Computed lattice parameter a, Fermi velocity and density of states near the Fermi level for a set of crystals of the CsCl type

The table below lists the lattice parameter a, Fermi velocity and density of states near the Fermi level of 7 crystals of the CsCl type, all calculated with MS2 in VASP.

```
crystal   a (Å)  mean Fermi velocity (×10⁵ m/s)  DOS within 0.2 eV of the Fermi level (states/eV per atom)
LaZn     3.7045                             4.4                                                        1.0
ScAl     3.3521                             5.1                                                        0.3
TiAg     3.2557                             3.6                                                        0.7
TaRu     3.1437                             3.2                                                        1.4
TiSi     3.0970                             2.6                                                        1.4
MnZn     2.9460                             3.6                                                        0.4
MnAl     2.9230                             3.4                                                        0.8
```

Sorting the crystals by density of states near the Fermi level reveals a general tendency for the Fermi velocity to be lower where the density of states near the Fermi level is higher. Comparing LaZn with TiAg shows a departure from the tendency: LaZn has the higher density of states near the Fermi level (1.0 states/eV per atom versus 0.7 states/eV per atom) but the higher Fermi velocity (4.4 ×10⁵ m/s versus 3.6 ×10⁵ m/s).